**Calculated volume per atom and formation energy for crystals that contain silicon**

The numbers below are calculated, not measured. They give volume per atom and formation energy for 10 crystals that contain silicon, from PBE runs in VASP 6.6.1. The mean atomic mass follows from the formula alone. The calculations don't give it.

```
crystal      structure  volume per atom (Å³)  mean atomic mass (u)  formation energy (eV/atom)
SiBC             P-6m2                  9.81                 16.97                        0.47
MnNi9Si2        P4/mmm                 10.87                 53.28                       -0.32
Si3Ge2C5          P3m1                 11.17                 28.96                        0.01
V4Ni4Si7        I4/mmm                 12.28                 42.34                       -0.51
Cr2SiP4           Pnma                 13.30                 36.57                       -0.25
NiPtSiGe          P4mm                 14.19                 88.62                       -0.36
SmNi2Si           Pnma                 15.78                 73.96                       -0.67
HfTi3Si2Ge2       Fmmm                 16.24                 65.44                       -0.46
YNiSi3            Cmmm                 16.36                 46.37                       -0.69
ZrSiSe4           Cmmm                 24.07                 72.53                       -0.63
```

Of all these crystals, SiBC has the highest formation energy and YNiSi3 the lowest. The values are 0.47 eV/atom and -0.69 eV/atom. There is a rough inverse trend. A larger volume per atom mostly comes with a lower formation energy.

NiPtSiGe and V4Ni4Si7 go against this. NiPtSiGe has the larger volume per atom of the two (14.19 Å³ against 12.28 Å³), but its formation energy is higher: -0.36 eV/atom against -0.51 eV/atom. The mean formation energy is -0.51 eV/atom for the 5 crystals that contain nickel. For all others it is -0.17 eV/atom.